The table that follows gives calculated values of formation energy and density for 12 crystals that contain platinum. All calculations were run in VASP with PBEsol.

| crystal | structure | formation energy (eV/atom) | density (g/cm³) |
|---|---|---|---|
| Ti3Co2PtSi2Ge | Amm2 | -0.84 | 7.994 |
| ScNi2Pt3 | Cmmm | -0.50 | 13.658 |
| InCuAgPt | Pmmm | -0.17 | 12.699 |
| NaPtGe3 | I4mm | -0.28 | 7.367 |
| Al4Pt2Ru2Mo | P3m1 | -0.25 | 8.685 |
| Co2Pt3Si10 | I4/mmm | -0.54 | 7.533 |
| Al7NiPt2Ru4 | P4mm | -0.78 | 9.323 |
| Ta6GaPt | Pm-3 | -0.27 | 16.551 |
| AlCoNiPt | Pmm2 | -0.36 | 11.472 |
| ZnPt3 | Cu3Au type | -0.32 | 18.575 |
| Ti2CoPtSi4 | Pm | -0.59 | 6.881 |
| Al3Pt4Ge | R3 | -0.85 | 13.226 |

The density ranges from 6.881 g/cm³ for Ti2CoPtSi4 to 18.575 g/cm³ for ZnPt3. No clear relation between formation energy and density emerges from this table.